The formation energy and band gap of crystals of space group Immm that contain oxygen

In the table below are the formation energy and band gap of 13 crystals of space group Immm that contain oxygen. These values were not taken from elsewhere but calculated by us with PBE in GPAW 26.7.0. No calculation stands behind the mean atomic mass, which we obtained from the formula of each crystal.

\begin{tabular}{lrrr}
\hline
crystal & formation energy (eV/atom) & band gap (eV) & mean atomic mass (u) \\
\hline
Ti3SiO8 & -2.8395 & 1.575 & 24.97 \\
SnSiO4 & -1.9555 & 1.967 & 35.13 \\
HfTi3O8 & -3.0870 & 1.974 & 37.51 \\
TaNbAl2O8 & -2.7927 & 1.622 & 37.98 \\
Ge3PbO8 & -1.3237 & 0.156 & 46.09 \\
CrWO4 & -2.0289 & 0.500 & 49.97 \\
CrReO4 & -1.7239 & 0.000 & 50.37 \\
Sr2PdO3 & -2.0221 & 0.191 & 54.94 \\
ZnSn2O3 & -1.0517 & 0.000 & 58.47 \\
ZrHf2O6 & -3.3860 & 3.501 & 60.47 \\
Hf2SnO6 & -2.7008 & 1.957 & 63.52 \\
Hf3SnO8 & -2.9764 & 2.589 & 65.18 \\
PdPb2O3 & -0.7272 & 0.000 & 94.80 \\
\hline
\end{tabular}

Looking across the table, the band gap and the formation energy mostly move in opposite directions, so that a larger band gap usually comes with a lower formation energy. The comparison between SnSiO4 and Ti3SiO8 runs the other way. Although the band gap of SnSiO4 is larger, at 1.967 eV against 1.575 eV, its formation energy is higher, at -1.9555 eV/atom against -2.8395 eV/atom. For the rest of the table the mean band gap is 0.668 eV, whereas for the 4 crystals that contain hafnium it is 2.505 eV. SnSiO4 and HfTi3O8 have almost the same band gap (1.967 eV and 1.974 eV), yet their formation energy differs clearly, at -1.9555 eV/atom and -3.0870 eV/atom. Band gaps from PBE are, as a rule, smaller than the measured ones.